# Transverse speed of sound and Young's modulus across a set of crystals of two elements

The following table summarises calculated transverse speed of sound and Young's modulus for 7 crystals of two elements, obtained with SevenNet-0 in SevenNet 0.13.0. The mean atomic mass listed in the table is obtained from the formula, not from the calculations.

| crystal | mean atomic mass (u) | transverse speed of sound (km/s) | Young's modulus (GPa) |
|---|---|---|---|
| MoB2 (P6_3/mmc) | 39.19 | 4.11 | 315.7 |
| MoC (rock salt) | 53.98 | 2.08 | 107.7 |
| Zn3Al (P6_3/mmc) | 55.78 | 1.45 | 34.9 |
| Co3Cu (P-6m2) | 60.09 | 2.34 | 135.5 |
| ZrP (rock salt) | 61.10 | 3.28 | 154.7 |
| NiGe (CsCl type) | 65.66 | 0.69 | 11.9 |
| Ag2Te (Cmce) | 114.45 | 1.02 | 22.9 |

At 315.7 GPa, the Young's modulus of MoB2 is highest among these crystals, and at 11.9 GPa, that of NiGe is lowest. Sorting by Young's modulus reproduces the order obtained by sorting by transverse speed of sound, entry for entry.